## Calculation of distance to the site's neighbours and gap between filled and empty levels for point defects in crystals that contain fluorine

This table contains 8 point defects in crystals that contain fluorine. Their distance to the site's neighbours and gap between filled and empty levels were computed in GPAW with PBE.

| crystal | crystal structure | defect | mean distance to neighbours (Å) | gap between filled and empty levels (eV) |
|---|---|---|---|---|
| PbClF | P6_3/mmc | 12.5% O | 2.444 | 0.40 |
| CaMgF4 | P4/mmm | Si-doped, cell of 24 atoms | 2.315 | 4.44 |
| NaF | rock salt | Co-doped, cell of 32 atoms | 2.306 | 0.00 |
| CsCdF3 | cubic perovskite | In-doped, cell of 40 atoms | 2.195 | 0.00 |
| CdPtF6 | R-3 | Sn-doped, cell of 32 atoms | 1.992 | 2.04 |
| RbCdF3 | cubic perovskite | Sr-doped, cell of 40 atoms | 2.907 | 0.00 |
| RbF | rock salt | Cs-doped, cell of 32 atoms | 2.963 | 5.37 |
| BaCdSbF | P4/nmm | 25% Te | 3.041 | 0.00 |

A clear difference in gap between filled and empty levels is found between Si-doped CaMgF4 (4.44 eV) and Co-doped NaF (0.00 eV), despite a nearly identical distance to the site's neighbours of 2.315 Å and 2.306 Å. No consistent trend of the gap between filled and empty levels with the distance to the site's neighbours could be identified in the table.